For 8 crystals of space group P4/mmm, the c-axis Drude plasma energy and Young's modulus were calculated with PBEsol using VASP, and the results are collected in the table.

| crystal | c-axis Drude plasma energy (eV) | Young's modulus (GPa) |
|---|---|---|
| Co2RuSi3 | 2.878 | 222.73 |
| TaNbAg2 | 5.127 | 110.47 |
| CuRu3 | 5.333 | 356.78 |
| InCuPt2 | 6.019 | 189.26 |
| AuPdSn4 | 6.871 | 26.56 |
| Cu5Ag | 8.584 | 133.42 |
| InAuSn2 | 8.873 | 21.40 |
| ZrHfN2 | 9.140 | 415.73 |

In this set, the c-axis Drude plasma energy was highest for ZrHfN2, with 9.140 eV, and lowest for Co2RuSi3, with 2.878 eV. Comparing the c-axis Drude plasma energy with the Young's modulus gave no clear pattern for the crystals in the table.